# Table of minimum direct gaps, crystals that contain silicon

We calculated minimum direct gaps for 10 crystals that contain silicon. The runs used r2SCAN in Quantum ESPRESSO. Results are in the table. Before these calculations, the structures were relaxed with PBEsol. Note on the mass column: it is taken from the formula and was not calculated.

```
crystal             minimum direct gap (eV)  mean atomic mass (u)
SiO2 (I-42d)                           6.37                 20.03
SiO2 (C222_1)                          6.17                 20.03
SiO2 (P4_32_12)                        6.10                 20.03
CaLi2SiO4 (P3_121)                     5.69                 18.25
Si2N2O (Cmc2_1)                        5.45                 20.04
SiC (zinc blende)                      5.08                 20.05
TiSi3C4 (P3m1)                         1.70                 22.52
HfSiC2 (P6_3mc)                        1.25                 57.65
SrSi2 (Pnma)                           1.03                 47.93
Ca2Si (Pnma)                           0.41                 36.08
```

Crystals with a higher mean atomic mass mostly have a smaller minimum direct gap. SiO2 (I-42d) and CaLi2SiO4 go against this. SiO2 (I-42d) has the higher mean atomic mass (20.03 u against 18.25 u), yet its minimum direct gap is larger: 6.37 eV against 5.69 eV.